**Notes on distance to the site's neighbours, density of states near the Fermi level and change in volume per atom in point defects in crystals that contain aluminium**

For each of 8 point defects in crystals that contain aluminium, the distance to the site's neighbours, density of states near the Fermi level and change in volume per atom were calculated with r2SCAN, using the unnamed code, and are entered in the table.

```
crystal,crystal structure,defect,mean distance to neighbours (Å),DOS within 0.4 eV of the Fermi level (states/eV per atom),change in volume (%)
AlRu,CsCl type,"Re-doped, cell of 32 atoms",2.57,0.646,0.566
AlTlNi6N2,P4/mmm,16.7% Zn,2.04,0.541,6.624
AlNi,CsCl type,12.5% Ga,2.48,0.440,0.230
Al6Ni3PtRu2,P4/mmm,16.7% Ge,2.80,0.399,1.454
Al,I4/mmm,6.25% Ir,2.77,0.380,-2.998
Al3Cu2PtIr2,Cmm2,"Mn-doped, cell of 32 atoms",2.68,0.364,0.181
Al2Cu,I4/mcm,6.25% Li,2.92,0.321,0.001
Al5W,P6_322,"Si-doped, cell of 36 atoms",2.75,0.196,-0.520
```

Most crystals with a higher density of states near the Fermi level have a larger change in volume per atom too, but the trend is not strict. Against the trend, Al with 6.25% Ir has a change in volume per atom of -2.998 %, smaller than the 0.001 % of Al2Cu with 6.25% Li, even though its density of states near the Fermi level of 0.380 states/eV per atom is higher than the 0.321 states/eV per atom of Al2Cu with 6.25% Li.